We ran PBEsol calculations in the unnamed code for 10 crystals of space group P4/mmm that contain cobalt. The table shows the resulting electron–phonon coupling constant, basal-plane Drude plasma energy and elastic constant C33.

| crystal | electron–phonon coupling λ | basal-plane Drude plasma energy (eV) | C33 (GPa) |
|---|---|---|---|
| NbGaCo2 | 0.56 | 5.4 | 306.9 |
| TaAlCo2 | 0.60 | 5.0 | 328.7 |
| TaCo2Ru | 0.44 | 5.0 | 412.1 |
| CoAuSn4 | 0.34 | 5.0 | 127.4 |
| Co2RuMo | 0.28 | 4.7 | 469.6 |
| TaCo2Rh | 0.20 | 4.6 | 413.1 |
| CoMoSi4 | 0.38 | 4.4 | 504.4 |
| TiAl2Co | 0.27 | 4.4 | 194.2 |
| Al3Co2Ag | 0.19 | 4.2 | 160.0 |
| TaCo2Cu | 0.07 | 2.9 | 350.9 |

NbGaCo2 has the highest basal-plane Drude plasma energy in the table, with 5.4 eV. TaCo2Cu has the lowest basal-plane Drude plasma energy, with 2.9 eV. As a rule, a higher basal-plane Drude plasma energy comes with a larger electron–phonon coupling constant. There may be exceptions. The trend is not strict. For Co2RuMo the basal-plane Drude plasma energy is 4.7 eV, for CoMoSi4 it is 4.4 eV. So Co2RuMo has the higher basal-plane Drude plasma energy. But the electron–phonon coupling constant of Co2RuMo (0.28) is smaller than that of CoMoSi4 (0.38).